### Density, density of states near the Fermi level, Fermi velocity and mean nearest-neighbour distance, computed for crystals that contain copper

Calculations with MS2 in VASP gave the density, density of states near the Fermi level, Fermi velocity and mean nearest-neighbour distance of 9 crystals that contain copper shown in the table.

```
crystal,structure,density (g/cm³),DOS within 0.2 eV of the Fermi level (states/eV per atom),mean Fermi velocity (×10⁵ m/s),mean nearest-neighbour distance (Å)
TiCu,P4/nmm,6.63,0.60,3.79,2.565
CuW,P4/nmm,15.05,0.55,4.20,2.556
Cu3Pt,Cu3Au type,13.13,0.49,4.95,2.584
ZrCdCu2,Heusler,8.73,0.34,5.72,2.733
ZrCu2Hg,Heusler,11.11,0.32,5.82,2.730
AlCuAgRh,F-43m,8.98,0.44,6.85,2.625
NiCu2Sn,Heusler,9.62,0.41,7.86,2.575
AlNiCuAg,F-43m,8.22,0.39,8.67,2.565
AlCuAgPt,F-43m,11.36,0.31,10.90,2.653
```

Mean nearest-neighbour distance and density of states near the Fermi level tend to move in opposite directions across the table. Cu3Pt and AlNiCuAg do not follow this tendency. The mean nearest-neighbour distance of Cu3Pt is larger (2.584 Å vs. 2.565 Å), yet its density of states near the Fermi level is higher than that of AlNiCuAg (0.49 states/eV per atom vs. 0.39 states/eV per atom). Among the crystals listed, mean nearest-neighbour distance is largest for ZrCdCu2 and smallest for CuW, with 2.733 Å and 2.556 Å respectively.